# Table of density and lattice parameter a for crystals of space group Pc that contain selenium

Listed here are the density and lattice parameter a of 7 crystals of space group Pc that contain selenium, each value calculated with r2SCAN in VASP.

\begin{tabular}{lrr}
\hline
crystal & density (g/cm³) & a (Å) \\
\hline
CdCu2SnSe2S2 & 5.277 & 6.879 \\
Cu3AsSe4 & 5.733 & 6.656 \\
Cd2Pb2TeSe2S & 7.262 & 7.450 \\
SnPbTeSe & 6.776 & 8.423 \\
Li2AlGaSe4 & 3.812 & 6.804 \\
Cd3HgSe4 & 6.083 & 7.105 \\
TiSeS & 3.188 & 6.516 \\
\hline
\end{tabular}

- As a rule, the lattice parameter a and the density rise together in this table, though not in every case.
- The tendency does not hold for CdCu2SnSe2S2 and Cu3AsSe4. The lattice parameter a of CdCu2SnSe2S2 is larger (6.879 Å against 6.656 Å), but its density (5.277 g/cm³) is lower than that of Cu3AsSe4 (5.733 g/cm³).
- No crystal here has a density above that of Cd2Pb2TeSe2S (7.262 g/cm³) or below that of TiSeS (3.188 g/cm³).
- For the crystals that contain cadmium, 3 in all, the density averages 6.207 g/cm³, while the others average 4.877 g/cm³.

I cannot tell from these calculations whether every crystal listed here can be made. Some are known only on paper.